For 15 crystals that contain oxygen, the transverse speed of sound and bulk modulus were calculated with PET-MAD-S 1.6 using UPET 0.3.1. The results are tabulated below.

<table>
<tr><th>crystal</th><th>structure</th><th>transverse speed of sound (km/s)</th><th>bulk modulus (GPa)</th></tr>
<tr><td>Ru3WO8</td><td>Pmmm</td><td>3.446</td><td>243.9</td></tr>
<tr><td>SiGeSn2O8</td><td>C2/m</td><td>4.487</td><td>236.5</td></tr>
<tr><td>Ru3WO8</td><td>P2/m</td><td>3.306</td><td>222.9</td></tr>
<tr><td>Hf2TiWO8</td><td>C2/m</td><td>3.064</td><td>222.1</td></tr>
<tr><td>IrMoO5</td><td>Amm2</td><td>3.507</td><td>205.4</td></tr>
<tr><td>CaMoO3</td><td>cubic perovskite</td><td>3.447</td><td>189.9</td></tr>
<tr><td>Mg4As2O9</td><td>P-3c1</td><td>4.680</td><td>161.9</td></tr>
<tr><td>HfCd2GeO6</td><td>R3</td><td>2.655</td><td>161.3</td></tr>
<tr><td>YV2InO8</td><td>I-4</td><td>3.201</td><td>156.6</td></tr>
<tr><td>CdO</td><td>zinc blende</td><td>1.434</td><td>108.1</td></tr>
<tr><td>Cd2As2O7</td><td>C2/m</td><td>2.651</td><td>104.2</td></tr>
<tr><td>InSbS2O2</td><td>Cmmm</td><td>2.765</td><td>88.5</td></tr>
<tr><td>ScVPb2O6</td><td>Amm2</td><td>2.374</td><td>82.6</td></tr>
<tr><td>AlHgW2O8</td><td>C2/c</td><td>2.450</td><td>81.5</td></tr>
<tr><td>TiO2</td><td>P3_221</td><td>2.599</td><td>75.3</td></tr>
</table>

The table showed a tendency for the bulk modulus to be higher in crystals whose transverse speed of sound was higher. One case ran the other way: Mg4As2O9, with the higher transverse speed of sound (4.680 km/s against 3.446 km/s for Ru3WO8 (Pmmm)), had a bulk modulus of 161.9 GPa, lower than the 243.9 GPa of Ru3WO8 (Pmmm). The highest bulk modulus in the table was found for Ru3WO8 (Pmmm), at 243.9 GPa. The lowest bulk modulus was that of TiO2, at 75.3 GPa.